### Computed work function, surface energy, band gap and mean nearest-neighbour distance for films that contain cadmium

Using PBEsol in VASP, we calculated the work function, surface energy, band gap and mean nearest-neighbour distance of 13 films that contain cadmium, and the results are collected in the table below.

| crystal | crystal structure | film | work function (eV) | surface energy (J/m²) | band gap (eV) | mean nearest-neighbour distance (Å) |
|---|---|---|---|---|---|---|
| Al2Cd(100) | Immm | 13.0 Å | 4.1 | 0.8 | 0.00 | 2.76 |
| CaCdPb(10-10) | P-62m | 13.3 Å | 3.3 | 0.8 | 0.00 | 3.06 |
| Al4CdPt(11-20) | R-3m | 8.5 Å | 4.2 | 1.2 | 0.00 | 2.53 |
| Mg3Cd(10-11) | P6_3/mmc | 3.7 Å | 3.6 | 0.9 | 0.00 | 2.96 |
| YCdPt(110) | I4mm | 7.8 Å | 3.9 | 1.0 | 0.00 | 2.85 |
| CdS(110) | rock salt | 13.3 Å | 5.0 | 0.7 | 0.00 | 2.63 |
| LiCdAg2(110) | Heusler | 4.6 Å | 3.8 | 0.8 | 0.00 | 2.80 |
| MgCd3S4(010) | P2_1/m | 9.5 Å | 5.0 | 0.8 | 0.00 | 2.58 |
| NaCd(010) | Pmmn | 13.1 Å | 2.8 | 0.3 | 0.00 | 3.08 |
| Al4Cd(10-11) | R-3m | 5.0 Å | 4.1 | 0.8 | 0.00 | 2.63 |
| Cd3Ni(111) | Cu3Au type | 7.1 Å | 4.5 | 0.7 | 0.00 | 2.78 |
| CdSnP2(11-20) | R3m | 6.2 Å | 5.1 | 0.6 | 0.00 | 2.48 |
| Cd2NF(11-20) | R-3m | 6.9 Å | 4.5 | 1.0 | 0.00 | 2.26 |

A larger work function tends to go with a smaller mean nearest-neighbour distance in this table. The comparison of CdS(110) with Al4CdPt(11-20) goes against the trend. With 5.0 eV to 4.2 eV, CdS(110) has the larger work function, but with 2.63 Å to 2.53 Å, its mean nearest-neighbour distance is the larger of the two. No crystal in the table has a mean nearest-neighbour distance above that of NaCd(010), which comes to 3.08 Å, and none falls below that of Cd2NF(11-20), at 2.26 Å.